Calculated values for crystals that contain nickel: maximum atomic spin moments

For 10 crystals that contain nickel, the maximum atomic spin moments were computed with VASP 6.6.1 using r2SCAN. The values are collected in the table below. The structures used here are those obtained from a preceding relaxation with PBEsol. As for the mean atomic mass, it follows from the formula alone and is not a product of the calculations.

```
crystal              mean atomic mass (u)  max. spin moment of an atom (μB)
ZnNi12Ge3 (Im-3m)                      62                               0.2
NiPt2RuSi4 (Pm)                        83                               0.3
Al4Co3Ni (Im-3m)                       43                               0.6
NiPd3 (C2/c)                           94                               1.1
Al5Ni2AgRu (Pmm2)                      51                               1.4
HfCoNiRu (F-43m)                       99                               2.1
Cr2NiS4 (spinel)                       42                               2.8
Fe2NiPt (R-3m)                         91                               3.0
Fe3Co3Ni3Pd2Pt (Pm)                    77                               3.1
Mn3NiF8 (P-42m)                        31                               4.6
```

The largest maximum atomic spin moment in the table, 4.6 μB, belongs to Mn3NiF8, whereas ZnNi12Ge3 has the smallest, 0.2 μB. The mean atomic mass gives little indication of the maximum atomic spin moment here.